For 7 chromium-doped crystals, density of states near the Fermi level and maximum atomic spin moment were calculated with PBEsol using the unnamed plane-wave code. The results are given below.

| crystal | crystal structure | defect | DOS within 0.4 eV of the Fermi level (states/eV per atom) | max. spin moment of an atom (μB) |
|---|---|---|---|---|
| HfWN2 | P-6m2 | Cr-doped, cell of 36 atoms | 0.24 | 0.63 |
| SrCuO2 | P4/mmm | Cr-doped, cell of 32 atoms | 0.26 | 2.11 |
| NbC | rock salt | Cr-doped, cell of 32 atoms | 0.40 | 1.40 |
| MoN | WC type | Cr-doped, cell of 36 atoms | 0.55 | 1.35 |
| MnPd2 | Pnma | Cr-doped, cell of 24 atoms | 0.63 | 3.75 |
| Mn2Fe2CoNi11 | Pmmm | Cr-doped, cell of 32 atoms | 0.99 | 3.10 |
| FeCo2Si | Heusler | Cr-doped, cell of 32 atoms | 1.01 | 2.76 |

Cr-doped FeCo2Si has the highest density of states near the Fermi level, at 1.01 states/eV per atom. Cr-doped HfWN2 has the lowest, at 0.24 states/eV per atom. Maximum atomic spin moment and density of states near the Fermi level tend to move together here. Crystals with a larger maximum atomic spin moment mostly show a higher density of states near the Fermi level. Compared with Cr-doped MoN, Cr-doped SrCuO2 has a larger maximum atomic spin moment (2.11 μB against 1.35 μB) but a lower density of states near the Fermi level (0.26 states/eV per atom against 0.55 states/eV per atom), contrary to the tendency.